Ionisation energy and band gap in films with (11-20) faces, calculated values

The table holds 9 films with (11-20) faces. It lists their ionisation energy and band gap. CP2K was used to compute these with PBE+D3. A separate relaxation with PBE gave the crystal structures.

```
crystal            crystal structure    film  ionisation energy (eV)  band gap (eV)
GaInAsN(11-20)                   R3m   5.6 Å                     4.6           0.17
GaInSb2(11-20)                   R3m  11.4 Å                     4.5           0.47
K4ZnP2(11-20)                   R-3m   5.7 Å                     2.1           0.56
InN(11-20)                  wurtzite   3.6 Å                     5.5           1.10
GaInAs2(11-20)                   R3m   4.2 Å                     5.2           1.53
MgZn3O4(11-20)                  P3m1   6.6 Å                     6.0           1.77
Cd5Te2Se2S(11-20)                R3m   4.5 Å                     5.5           2.04
CsGeBr3(11-20)                   R3m   4.0 Å                     5.7           2.96
LiMgH3(11-20)                    R3c   9.9 Å                     5.6           3.13
```

The ionisation energy mostly grows with the band gap. A few crystals may break this pattern. An exception: K4ZnP2(11-20) has a band gap of 0.56 eV, above the 0.17 eV of GaInAsN(11-20). Its ionisation energy, 2.1 eV, is lower than the 4.6 eV of GaInAsN(11-20). LiMgH3(11-20) and MgZn3O4(11-20) likewise go against the tendency. The band gap of LiMgH3(11-20) (3.13 eV) is larger than that of MgZn3O4(11-20) (1.77 eV). Even so, the ionisation energy of LiMgH3(11-20) (5.6 eV) is lower than that of MgZn3O4(11-20) (6.0 eV). MgZn3O4(11-20) has the highest ionisation energy in the table, at 6.0 eV. K4ZnP2(11-20) has the lowest, at 2.1 eV.